### Summary: effective hole mass and effective electron mass of sheets that contain tellurium

Using GPAW 26.7.0 with LDA, I calculated the effective hole mass and effective electron mass of 8 sheets that contain tellurium, and these are the values. The crystal structures had been relaxed with rev-vdW-DF2 before these calculations.

```
crystal            form  hole mass (mₑ)  electron mass (mₑ)
MoTeSe         2 layers             0.7               0.605
WMoTe4     single layer             0.6               0.454
WTeSe      single layer             0.5               0.358
Ge4TeSeS2  single layer             0.4               0.212
Sn4Te2SeS  single layer             0.3               0.179
As4Te3S3   single layer             0.3               0.129
ZnSnTe2    single layer             0.2               0.323
Pb2TeSe    single layer             0.1               0.146
```

MoTeSe has the largest effective electron mass in the table (0.605 mₑ), and As4Te3S3 has the smallest effective electron mass (0.129 mₑ). Crystals with a larger effective hole mass mostly have a larger effective electron mass as well. One exception is Sn4Te2SeS: its effective hole mass is larger than that of ZnSnTe2 (0.3 mₑ against 0.2 mₑ), yet its effective electron mass is smaller (0.179 mₑ against 0.323 mₑ). The 3 crystals that contain sulfur have a mean effective electron mass of 0.173 mₑ, the others one of 0.377 mₑ.